# Net spin moment per atom and degree of spin polarisation near the Fermi level of crystals that contain vanadium

The calculations used rSCAN in VASP and cover 7 crystals that contain vanadium. For each, the table gives the net spin moment per atom and degree of spin polarisation near the Fermi level. The calculations used structures that had previously been relaxed with r2SCAN.

| crystal | structure | net moment per atom (μB) | degree of spin polarisation (%) |
|---|---|---|---|
| RbV2BiO6 | I-42m | 0.20 | 100.0 |
| VAg8 | I4/mmm | 0.39 | 36.5 |
| VCu8 | I4/mmm | 0.31 | 24.0 |
| V3Ge | P6_3/mmc | 0.27 | 28.1 |
| RbV2SbO6 | I-42m | 0.20 | 100.0 |
| VO2 | P4_2/mnm | 0.33 | 100.0 |
| V3Si | P6_3/mmc | 0.27 | 22.9 |

The net spin moment per atom does not follow the degree of spin polarisation near the Fermi level in any clear way here. The mean degree of spin polarisation near the Fermi level is 100.0 % among the 3 crystals that contain oxygen and 27.9 % among the others.